The table below collects the density, maximum zone-centre phonon frequency without LO shift and minimum optical phonon frequency for 14 crystals that contain bismuth, computed with PET-OMat-S+D3(BJ) in UPET. One column doesn't come from the calculations at all. The mean atomic mass follows directly from each formula.

| crystal | density (g/cm³) | max. phonon at Γ, no LO shift (cm⁻¹) | mean atomic mass (u) | min. optical phonon at Γ (cm⁻¹) |
|---|---|---|---|---|
| Ca3BiCl3 (Pm-3m) | 3.40 | 253.46 | 62.2 | 35.83 |
| BiSbTe2Se (P2/m) | 7.19 | 166.56 | 133.0 | 43.78 |
| Ga5InBi3As3 (P3m1) | 6.39 | 241.28 | 109.6 | 19.99 |
| CuBiSeO (P4/nmm) | 9.01 | 431.04 | 91.9 | 57.27 |
| Na2La2BiCl5 (I4/mmm) | 3.46 | 256.88 | 71.0 | −35.84 |
| Al12BiSb2As3P6 (P1) | 3.56 | 426.66 | 49.5 | 36.77 |
| CaMg2BiP (P3m1) | 4.40 | 307.58 | 65.7 | 102.31 |
| BiSbSe3 (C2/m) | 6.88 | 193.13 | 113.5 | 45.57 |
| BiSbTe3 (Cm) | 7.19 | 154.60 | 142.7 | 41.10 |
| Bi2SeO2 (I4/mmm) | 9.57 | 435.70 | 105.8 | 60.57 |
| BiSb3Te4S2 (R3m) | 6.43 | 215.71 | 114.9 | 14.43 |
| SnBi2Sb2Te7 (P-3m1) | 7.13 | 153.79 | 139.4 | 18.43 |
| BiSb5Te6Se3 (Cm) | 6.64 | 175.50 | 121.4 | 40.54 |
| BiAsTe2Se (R3m) | 7.18 | 207.28 | 123.6 | 44.24 |

If we look down the maximum zone-centre phonon frequency without LO shift column, Bi2SeO2 has the highest maximum zone-centre phonon frequency without LO shift, 435.70 cm⁻¹, while SnBi2Sb2Te7 has the lowest maximum zone-centre phonon frequency without LO shift, 153.79 cm⁻¹. Broadly, crystals with a higher mean atomic mass have a lower maximum zone-centre phonon frequency without LO shift, though not every pair follows this. Take Bi2SeO2 and Ca3BiCl3, though. The mean atomic mass of Bi2SeO2 is higher, 105.8 u to 62.2 u, but its maximum zone-centre phonon frequency without LO shift, at 435.70 cm⁻¹, is higher than the 253.46 cm⁻¹ of Ca3BiCl3. Split the table into the 6 crystals that contain tellurium and the others, and the mean maximum zone-centre phonon frequency without LO shift is 178.91 cm⁻¹ for the first group and 318.22 cm⁻¹ for the second. Here's how to read the minus signs in the frequency column: each one marks an imaginary phonon frequency. Where those show up, the structure isn't stable in the form we computed.